## Calculated formation energy, elastic constant C33, lattice parameter a and Poisson's ratio for crystals of space group I-4m2 that contain selenium

What follows is a table of 16 crystals of space group I-4m2 that contain selenium. For each, the formation energy, elastic constant C33, lattice parameter a and Poisson's ratio come from calculations with PET-MAD-S 1.6, carried out in UPET 0.3.1.

| crystal | formation energy (eV/atom) | C33 (GPa) | a (Å) | Poisson's ratio |
|---|---|---|---|---|
| Hg5SeS4 | −0.2304 | 60.6 | 4.24 | 0.3906 |
| Hg5TeSe4 | −0.2435 | 51.3 | 4.45 | 0.3706 |
| MgHg4Se5 | −0.4950 | 53.9 | 4.35 | 0.3699 |
| Cd4HgSe5 | −0.6624 | 58.2 | 4.35 | 0.3613 |
| MgHg4Te3Se2 | −0.4563 | 49.8 | 4.52 | 0.3579 |
| MgCd4Te3Se2 | −0.7808 | 49.8 | 4.50 | 0.3495 |
| MgCd4Se5 | −0.9046 | 59.3 | 4.32 | 0.3487 |
| Cd5TeSe4 | −0.7190 | 56.2 | 4.40 | 0.3453 |
| Zn3Cd2SeS4 | −0.9058 | 89.9 | 3.96 | 0.3430 |
| Mg5TeSe4 | −1.3841 | 56.1 | 4.28 | 0.3321 |
| Mg2Zn2HgSe5 | −0.9767 | 71.5 | 4.14 | 0.3259 |
| Mg3Be2Se4S | −1.2279 | 96.0 | 3.88 | 0.2992 |
| LiIn2BiSe2 | −0.6603 | 40.6 | 4.41 | 0.2935 |
| MgZn4Te3Se2 | −0.8099 | 68.5 | 4.24 | 0.2930 |
| Sc2SnSe4 | −1.4002 | 111.3 | 5.60 | 0.2775 |
| Zn3Be2Se4S | −0.9133 | 107.1 | 3.81 | 0.2595 |

Of all the crystals in the table, Sc2SnSe4 has the highest elastic constant C33, at 111.3 GPa, and LiIn2BiSe2 has the lowest, at 40.6 GPa. There is a general tendency in the table for a higher elastic constant C33 to go along with a lower formation energy.

One exception is Hg5SeS4. Its elastic constant C33 of 60.6 GPa is higher than the 49.8 GPa of MgCd4Te3Se2, but its formation energy, at −0.2304 eV/atom, is higher than that of MgCd4Te3Se2, at −0.7808 eV/atom. Another case of this kind involves MgZn4Te3Se2 and Mg5TeSe4. With a higher elastic constant C33 of 68.5 GPa against 56.1 GPa for Mg5TeSe4, MgZn4Te3Se2 might be expected to follow the tendency, yet its formation energy of −0.8099 eV/atom is higher than the −1.3841 eV/atom found for Mg5TeSe4. Although Cd5TeSe4 and Mg5TeSe4 share almost the same elastic constant C33, 56.2 GPa and 56.1 GPa, the formation energy of Cd5TeSe4 is −0.7190 eV/atom and that of Mg5TeSe4 is −1.3841 eV/atom. The 4 crystals that contain sulfur have a mean elastic constant C33 of 88.4 GPa, while the rest average 60.5 GPa.